This table gives calculated values of the net spin moment per atom and formation energy for 10 crystals of space group P-3m1. The calculations used PBE as implemented in VASP. Unlike the other columns, the mean atomic mass is not calculated but taken from the formula of each crystal.

```
crystal     mean atomic mass (u)  net moment per atom (μB)  formation energy (eV/atom)
LaCeCu2Sn2                 107.3                       0.1                      -0.537
La3TiAl2O9                  44.2                       0.1                      -3.244
Co3Ni2Ag                    67.0                       1.0                       0.152
TiAl2PbO6                   40.5                       0.0                      -2.363
In2Co3                      81.3                       0.8                       0.206
CrCuS2                      44.9                       0.7                      -0.447
Cs4PtIrF12                  63.7                       0.1                      -2.192
Li2CoSn                     47.9                       0.1                      -0.094
MnCrSb2                     87.6                       1.4                       0.034
La3Mn4Si6                   61.9                       0.6                      -0.315
```

As a rule, the crystals with the larger net spin moment per atom are also those whose formation energy is higher. One counterexample is CrCuS2, whose net spin moment per atom of 0.7 μB is larger than that of Li2CoSn (0.1 μB), although its formation energy, -0.447 eV/atom, is lower than the -0.094 eV/atom of Li2CoSn. The formation energy ranges from -3.244 eV/atom for La3TiAl2O9 to 0.206 eV/atom for In2Co3. Grouping the table shows a mean formation energy of 0.088 eV/atom among the 3 crystals that contain cobalt and of -1.295 eV/atom among the remainder.